Crystals that contain platinum compared by minimum direct gaps

Listed are 8 crystals that contain platinum together with their minimum direct gaps. The values were calculated in VASP 6.6.1 with HSEsol. The calculations start from structures that had already been relaxed at the PBE level. While the other quantities are calculated, the mean atomic mass is fixed by the chemical formula.

| crystal | mean atomic mass (u) | minimum direct gap (eV) |
|---|---|---|
| TiPtSi (half-Heusler) | 90.34 | 2.616 |
| ScPtSb (half-Heusler) | 120.60 | 1.100 |
| ZrPtGe (half-Heusler) | 119.64 | 2.408 |
| CdPtF6 (R-3) | 52.68 | 4.134 |
| HfPtGe (half-Heusler) | 148.73 | 1.821 |
| ZnPtF6 (R-3) | 46.81 | 4.056 |
| TiPtGe (half-Heusler) | 105.19 | 2.499 |
| CaPtF6 (R-3) | 43.64 | 4.702 |

For most pairs of crystals in the table, the one with the higher mean atomic mass has the smaller minimum direct gap. CdPtF6 and ZnPtF6 illustrate that the relation is not strict: CdPtF6 has the higher mean atomic mass of the two (52.68 u against 46.81 u), yet the larger minimum direct gap (4.134 eV against 4.056 eV). For the subset of 3 crystals that contain fluorine, the average minimum direct gap amounts to 4.297 eV, whereas the other crystals give an average of 2.089 eV.